Here are calculated elastic constant C33, Young's modulus and mean nearest-neighbour distance for 12 crystals of space group I4/mmm that contain platinum. The calculations were done with MACE-MPA-0 in MACE.

| crystal | C33 (GPa) | Young's modulus (GPa) | mean nearest-neighbour distance (Å) |
|---|---|---|---|
| Rb2PtH4 | 34.9 | 20.6 | 2.04 |
| Au8Pt | 166.2 | 69.3 | 2.91 |
| Fe12PdPt3 | 183.4 | 121.5 | 2.63 |
| Fe2Pd3Pt2 | 199.3 | 150.9 | 2.67 |
| NiCu2Pt | 202.8 | 157.6 | 2.61 |
| NbAl5Pt2 | 255.5 | 173.2 | 2.63 |
| CuPt8 | 290.8 | 173.9 | 2.74 |
| TaPt2 | 466.0 | 199.2 | 2.76 |
| ZrPt8 | 305.8 | 201.7 | 2.82 |
| Fe2Ni3Pt2 | 236.3 | 216.1 | 2.57 |
| Co8Pt | 306.6 | 282.4 | 2.46 |
| Pt3Re | 471.6 | 349.6 | 2.77 |

Of all entries, Pt3Re has the highest elastic constant C33, at 471.6 GPa, and Rb2PtH4 has the lowest, at 34.9 GPa. Sorting by elastic constant C33 puts the crystals roughly, but not exactly, in order of rising Young's modulus. One case against the trend: for CuPt8 the elastic constant C33 is 290.8 GPa and the Young's modulus is 173.9 GPa, for Fe2Ni3Pt2 the elastic constant C33 is 236.3 GPa and the Young's modulus is 216.1 GPa. The higher elastic constant C33 here comes with the lower Young's modulus. TaPt2 and Pt3Re are close in elastic constant C33, at 466.0 GPa and 471.6 GPa, yet their Young's moduli are 199.2 GPa and 349.6 GPa.